Table of elastic constant C44 and transverse speed of sound: crystals of space group P-6

This table holds calculated elastic constant C44 and transverse speed of sound for 8 crystals of space group P-6. The method is PBEsol, and the program is the unnamed code.

| crystal | C44 (GPa) | transverse speed of sound (km/s) |
|---|---|---|
| TaNbC2 | 132 | 2.9 |
| TaMoN2 | 135 | 3.3 |
| TaMoC2 | 123 | 3.4 |
| HfTaVN3 | 141 | 3.7 |
| ZrTaVN3 | 139 | 4.1 |
| TaVN2 | 184 | 4.2 |
| TaNbVN3 | 175 | 4.2 |
| TiTaVN3 | 154 | 4.4 |

Crystals with a higher transverse speed of sound mostly have a higher elastic constant C44 as well. Compare TiTaVN3 with TaVN2. With 4.4 km/s, TiTaVN3 has the higher transverse speed of sound (against 4.2 km/s), yet its elastic constant C44 of 154 GPa is lower than the 184 GPa of TaVN2. In the series TiTaVN3 4.4 km/s, ZrTaVN3 4.1 km/s, HfTaVN3 3.7 km/s, one element moves down its group and the transverse speed of sound falls at each step. The 5 crystals that contain vanadium have a mean transverse speed of sound of 4.1 km/s. The others average 3.2 km/s.